I calculated the minimum optical phonon frequency and bulk modulus of 9 crystals of space group C2/m with PET-OMat-S, using UPET, and put the results in the table below.

| crystal | min. optical phonon at Γ (cm⁻¹) | bulk modulus (GPa) |
|---|---|---|
| Al3Ni2Cu3 | 68.57 | 118.9 |
| Ag2GePbS4 | -76.61 | 66.2 |
| Pb7Te2S5 | -32.48 | 45.2 |
| CoNiCu | 105.90 | 175.0 |
| WMo5N6 | 127.52 | 347.8 |
| YGaInP3 | -163.16 | 74.3 |
| Ta8Nb2C5 | 77.39 | 227.9 |
| ZrHf2MoC4 | 113.37 | 250.7 |
| MnCuB8 | 122.51 | 216.8 |

I see a tendency for a higher bulk modulus to come with a higher minimum optical phonon frequency, with a few entries that don't follow it. It doesn't hold for every pair. For YGaInP3 I get a bulk modulus of 74.3 GPa and a minimum optical phonon frequency of -163.16 cm⁻¹, for Pb7Te2S5 a bulk modulus of 45.2 GPa and a minimum optical phonon frequency of -32.48 cm⁻¹, so YGaInP3 has the higher bulk modulus but its minimum optical phonon frequency is lower. The bulk modulus ranges from 45.2 GPa for Pb7Te2S5 up to 347.8 GPa for WMo5N6. A negative frequency in this table stands for an imaginary one. Where I see one, I read it as a sign that the structure is not stable as it is. As a caveat, this kind of calculation can't tell which of these crystals can be made, and a few exist only on paper.